**Data for crystals that contain caesium: maximum zone-centre phonon frequency without LO shift and mean nearest-neighbour distance**

The table below lists the maximum zone-centre phonon frequency without LO shift and mean nearest-neighbour distance of 12 crystals that contain caesium, as I calculated them with PBE+D3(BJ) in CP2K.

| crystal | max. phonon at Γ, no LO shift (cm⁻¹) | mean nearest-neighbour distance (Å) |
|---|---|---|
| CsRbI2 (P4/mmm) | 76.5 | 3.8969 |
| CsI (rock salt) | 64.7 | 3.8599 |
| Cs3I2Br (C2/m) | 74.2 | 3.8506 |
| CsPbI3 (cubic perovskite) | 72.7 | 3.4321 |
| CsPbBr3 (cubic perovskite) | 92.7 | 3.2117 |
| Cs2InAgI6 (Fm-3m) | 125.8 | 3.2101 |
| Cs2Pb2I3Cl3 (P-4m2) | 209.7 | 3.1917 |
| Cs2SnI6 (Fm-3m) | 150.7 | 3.1860 |
| Cs2InAgBr6 (Fm-3m) | 165.4 | 2.9685 |
| Cs2InAgCl6 (Fm-3m) | 270.6 | 2.8076 |
| CsBiO2 (R-3m) | 372.2 | 2.6263 |
| CsLuS2O8 (C2/m) | 1244.0 | 1.6957 |

In most pairs of crystals, the one with the larger mean nearest-neighbour distance has the lower maximum zone-centre phonon frequency without LO shift. The tendency does not hold for CsRbI2 and CsPbI3. The mean nearest-neighbour distance of CsRbI2 is larger (3.8969 Å against 3.4321 Å), but its maximum zone-centre phonon frequency without LO shift (76.5 cm⁻¹) is higher than that of CsPbI3 (72.7 cm⁻¹). The mean nearest-neighbour distance ranges from 1.6957 Å for CsLuS2O8 to 3.8969 Å for CsRbI2. Down the group, each replacement raises the mean nearest-neighbour distance: Cs2InAgCl6 2.8076 Å, Cs2InAgBr6 2.9685 Å, Cs2InAgI6 3.2101 Å.